## Effective electron mass and band gap of crystals that contain nitrogen

The following 13 crystals that contain nitrogen are listed with their effective electron mass and band gap, as calculated in CP2K with rev-vdW-DF2. The crystal structures were relaxed beforehand with PBE. Mean atomic masses are taken from the formulas, not from the calculations.

```
crystal            mean atomic mass (u)  electron mass (mₑ)  band gap (eV)
TaInN2F2 (P-4m2)                   60.3                0.29            1.2
Y2InN3 (Immm)                      55.8                0.38            1.2
Al3GaAs3N (Cm)                     48.7                0.11            0.6
ScInN2 (Pna2_1)                    46.9                0.50            1.9
Al4As3N (I-42m)                    43.3                0.15            0.7
ZnGeN2 (Pna2_1)                    41.5                0.17            1.7
InBN2 (P3m1)                       38.4                0.16            0.8
Sc3InN4 (P-43m)                    38.2                0.32            2.1
Y2AlBN4 (Cm)                       34.0                0.35            1.8
Sc3Al4InN8 (R-3m)                  29.4                0.45            1.4
Sc3AlGa2B2N8 (C2)                  27.2                2.87            2.4
ScAlGaBN4 (Aem2)                   26.1                1.11            2.8
ZrSi5N8 (Pm)                       24.6                1.14            2.5
```

The table shows a tendency toward a larger effective electron mass in crystals with a larger band gap. Against the tendency: band gap 2.1 eV for Sc3InN4 and 1.4 eV for Sc3Al4InN8, effective electron mass 0.32 mₑ and 0.45 mₑ. The effective electron mass of Sc3InN4 is thus smaller despite its larger band gap.